**Crystals of space group R-3 that contain oxygen, birefringence and Poisson's ratio from calculation**

The birefringence and Poisson's ratio of 15 crystals of space group R-3 that contain oxygen were calculated with PBEsol in VASP and are tabulated below.

| crystal | birefringence, extraordinary less ordinary index | Poisson's ratio |
|---|---|---|
| La2MgSiO6 | -0.0224 | 0.350 |
| CaZnC2O6 | -0.2255 | 0.326 |
| La2TiPbO6 | -0.0873 | 0.322 |
| CaPbO3 | -0.1903 | 0.322 |
| CaTiO3 | -0.2440 | 0.313 |
| KTaO3 | -0.2817 | 0.309 |
| Sc2GaInO6 | -0.1403 | 0.301 |
| LaMg2TaO6 | 0.0598 | 0.285 |
| Y2ScAlO6 | -0.1297 | 0.281 |
| NaLiN2O6 | -0.2601 | 0.268 |
| ScAlGa2O6 | -0.1948 | 0.267 |
| MgGeO3 | -0.0928 | 0.264 |
| CaAl2SnO6 | -0.1176 | 0.263 |
| ScAlO3 | -0.1494 | 0.245 |
| TeSO6 | 0.3258 | 0.120 |

TeSO6 has the highest birefringence in the table, at 0.3258, and KTaO3 the lowest, at -0.2817. No consistent connection between Poisson's ratio and birefringence appears in the table.